## Results: minimum direct gaps of crystals that contain oxygen

This page collects the minimum direct gaps of 14 crystals that contain oxygen, as calculated with HSEsol in VASP. The crystal structures were relaxed beforehand with PBEsol. The mean atomic mass depends only on the formula, so it is not an outcome of the calculations.

| crystal | structure | mean atomic mass (u) | minimum direct gap (eV) |
|---|---|---|---|
| KAs4IO6 | P6/mmm | 46.81 | 4.071 |
| YScAl2O6 | P-3m1 | 28.38 | 5.893 |
| MgZnO2 | Pmc2_1 | 30.42 | 3.733 |
| HfO2 | Pca2_1 | 70.16 | 6.226 |
| ZrSiGePbO8 | P2 | 43.93 | 3.182 |
| TiO2 | Pbcn | 26.62 | 4.138 |
| HfTiO4 | P2/c | 48.39 | 4.478 |
| TiSnPb2O6 | Amm2 | 67.70 | 3.410 |
| LaScO3 | Pnma | 46.37 | 5.839 |
| Sc2SnPbO6 | R-3 | 51.18 | 4.543 |
| ScGa3O6 | P-3m1 | 35.01 | 4.040 |
| SrCu2O2 | I4_1/amd | 49.34 | 3.118 |
| ScNbO4 | P2/c | 33.64 | 5.150 |
| MgTiBi2O6 | R-3 | 58.61 | 3.742 |

In this set, SrCu2O2 has the smallest minimum direct gap, at 3.118 eV, and HfO2 the largest minimum direct gap, at 6.226 eV. Across these crystals, the mean atomic mass and the minimum direct gap do not appear to be related in any obvious way. Some of these crystals exist only on paper, and calculations like these do not show which of them can be made.